# Table of band gaps for crystals of space group Imma

For 8 crystals of space group Imma, we calculated the band gaps with HSE06@PBE, using GPAW, and gathered the results in the table. These calculations start from structures that had already been relaxed with another method, PBEsol. The mean atomic mass is simply worked out from the formula, not calculated like the other properties.

| crystal | mean atomic mass (u) | band gap (eV) |
|---|---|---|
| Pb2SeS | 131.36 | 0.48 |
| Zr2HfN4 | 59.57 | 1.82 |
| Mg4TeSeS2 | 45.99 | 1.52 |
| ZnGeSnO4 | 45.82 | 1.47 |
| InGaZnO4 | 44.85 | 3.25 |
| Si2Ge | 42.93 | 1.03 |
| LaAlO3 | 42.78 | 5.59 |
| Mg2SiO4 | 20.10 | 6.61 |

There is a clear tendency here for a higher mean atomic mass to come with a smaller band gap. Compare Zr2HfN4 with Si2Ge. Zr2HfN4 has a higher mean atomic mass, 59.57 u against 42.93 u, and still its band gap, at 1.82 eV, is larger than that of Si2Ge, at 1.03 eV. Of all the crystals here, Mg2SiO4 has the largest band gap (6.61 eV) and Pb2SeS the smallest (0.48 eV). With 42.93 u and 42.78 u, Si2Ge and LaAlO3 are almost twins in mean atomic mass. Their band gap is another matter: 1.03 eV for Si2Ge, 5.59 eV for LaAlO3.